We calculate mean nearest-neighbour distance and Drude plasma energy for 7 crystals of space group R-3m that contain boron with r2SCAN, using the unnamed code, and list them below.

| crystal | mean nearest-neighbour distance (Å) | Drude plasma energy (eV) |
|---|---|---|
| InBP2 | 2.377 | 8.407 |
| MoB2 | 1.933 | 6.283 |
| HfNbB2 | 2.335 | 6.218 |
| Mg2Ni3B | 2.315 | 4.055 |
| WB2 | 1.935 | 6.813 |
| ReB2 | 1.913 | 6.188 |
| Y2B | 2.594 | 2.754 |

Of all entries, InBP2 has the highest Drude plasma energy, 8.407 eV, and Y2B the lowest, 2.754 eV. Sorted by mean nearest-neighbour distance, the crystals show no clear pattern in Drude plasma energy.